Calculated Poisson's ratio, Debye temperature and longitudinal speed of sound for crystals of space group Cmmm that contain oxygen

Calculations with PBE in VASP 6.6.1 gave the Poisson's ratio, Debye temperature and longitudinal speed of sound of the 8 crystals of space group Cmmm that contain oxygen listed here. The mean atomic mass followed from the formula and was not part of the calculated results.

| crystal | Poisson's ratio | elastic Debye temperature (K) | longitudinal speed of sound (km/s) | mean atomic mass (u) |
|---|---|---|---|---|
| TaInS2O2 | 0.306 | 352.3 | 5.15 | 65.3 |
| TaNiO4 | 0.270 | 467.3 | 5.58 | 50.6 |
| BiVO4 | 0.324 | 418.0 | 5.79 | 54.0 |
| HfWO4 | 0.342 | 424.2 | 5.96 | 71.1 |
| GeSnO4 | 0.277 | 585.8 | 7.10 | 42.6 |
| MnSnO4 | 0.304 | 571.1 | 7.21 | 39.6 |
| MnGeO4 | 0.305 | 654.7 | 7.90 | 31.9 |
| MnSiO4 | 0.256 | 893.6 | 9.73 | 24.5 |

Of all entries, the Debye temperature of MnSiO4 was highest (893.6 K), and that of TaInS2O2 was lowest (352.3 K). A higher longitudinal speed of sound generally went together with a higher Debye temperature. One exception was BiVO4: its longitudinal speed of sound was higher than that of TaNiO4 (5.79 km/s against 5.58 km/s), yet its Debye temperature was lower (418.0 K against 467.3 K).